### Properties of phosphorus-doped crystals: gap between filled and empty levels and maximum atomic spin moment

The table lists the gap between filled and empty levels and maximum atomic spin moment of 8 phosphorus-doped crystals, as calculated with HSE06 in VASP. The crystal structures had been relaxed beforehand with PBEsol.

```
crystal  crystal structure                                                             defect  gap between filled and empty levels (eV)  max. spin moment of an atom (μB)
HfSiO4               P-6m2                                          P-doped, cell of 36 atoms                                      2.41                              0.35
Si3GeO8               Cmmm                                          P-doped, cell of 24 atoms                                      2.38                              0.43
TiO2              P4_2/mnm                                          P-doped, cell of 24 atoms                                      1.64                              0.38
SnS2                     –                                   P-doped, sheet, cell of 36 atoms                                      1.24                              0.32
CdSe              wurtzite                                          P-doped, cell of 36 atoms                                      0.10                              0.16
TiSiC2                P3m1                                          P-doped, cell of 48 atoms                                      0.04                              0.24
Th2SeN2             I4/mmm                                          P-doped, cell of 25 atoms                                      0.00                              0.28
NaS               P6_3/mmc  P-doped, +1% biaxial strain in the (0001) plane, cell of 32 atoms                                      0.00                              0.28
```

Among the listed crystals, 3 contain oxygen. Their mean gap between filled and empty levels is 2.14 eV, compared with 0.28 eV for the rest. In general, the maximum atomic spin moment is larger where the gap between filled and empty levels is larger. Not all crystals follow this pattern. For P-doped CdSe, the gap between filled and empty levels is 0.10 eV and thus larger than the 0.00 eV of P-doped Th2SeN2, while the maximum atomic spin moment of P-doped CdSe (0.16 μB) is smaller than that of P-doped Th2SeN2 (0.28 μB).